**Crystals that contain lanthanum: density, volume per atom and formation energy**

This screening covers 12 crystals that contain lanthanum. For each crystal, the density, volume per atom and formation energy were computed at the SevenNet-l3i5 level using SevenNet.

```
crystal	density (g/cm³)	volume per atom (Å³)	formation energy (eV/atom)
La3AlO6 (R32)	5.73	15.645	-3.2477
LaCdCuAu (F-43m)	9.58	22.170	-0.4272
KLaRu2O6 (P4/mmm)	6.25	12.660	-1.6813
LaCo3Si2 (P6/mmm)	7.05	14.595	-0.6595
LaYBe2O5 (Cc)	5.43	11.073	-3.1121
LaS (rock salt)	5.59	25.403	-2.1746
LaHo3N4 (Pm-3m)	9.16	15.621	-1.6082
LaTaGe2O8 (I-4m2)	6.33	12.969	-2.2820
LiLaZrHfO6 (I-4)	6.26	13.568	-3.1617
LaYCu2Sb4 (P4mm)	7.25	24.089	-0.6782
La2TiRuO6 (P4/mmm)	6.92	12.544	-2.6052
La2AlBiO6 (R-3)	7.18	14.106	-2.6895
```

Crystals with a higher formation energy tend to have a higher density. The trend is not strict. The trend does not hold for KLaRu2O6 and La2AlBiO6. KLaRu2O6 has a higher formation energy than La2AlBiO6 (−1.6813 eV/atom and −2.6895 eV/atom). Its density of 6.25 g/cm³ is still lower than the 7.18 g/cm³ of La2AlBiO6. The formation energy of LaCdCuAu is the highest in this set, at −0.4272 eV/atom. At the other end, La3AlO6 has a formation energy of −3.2477 eV/atom. 7 crystals in the table contain oxygen. Their mean formation energy is −2.6828 eV/atom. The remaining crystals average −1.1095 eV/atom.